## Table of lattice parameter c, shear modulus and density for crystals of space group P31m

The table lists the lattice parameter c, shear modulus and density of 9 crystals of space group P31m, calculated with r2SCAN in VASP 6.6.1.

| crystal | c (Å) | shear modulus (GPa) | density (g/cm³) |
|---|---|---|---|
| Hg6TeS5 | 6.990 | 14.05 | 7.477 |
| Al6AsN5 | 5.188 | 105.21 | 3.573 |
| CdHg5Se6 | 7.153 | 13.38 | 7.430 |
| Ga6As5N | 6.339 | 52.68 | 5.470 |
| Si6Ge5C | 6.206 | 73.91 | 3.968 |
| Ga6AsN5 | 5.406 | 92.58 | 6.031 |
| Cd6TeS5 | 6.909 | 16.22 | 4.950 |
| Al2InSi3C3N3 | 5.159 | 140.36 | 4.145 |
| Al2GaAg3S6 | 6.846 | 31.18 | 4.787 |

Ordered by lattice parameter c, the crystals fall in exactly the reverse sequence of the order by shear modulus. Of the entries, 4 contain nitrogen. Their mean shear modulus is 97.71 GPa, compared with 29.75 GPa for the remainder.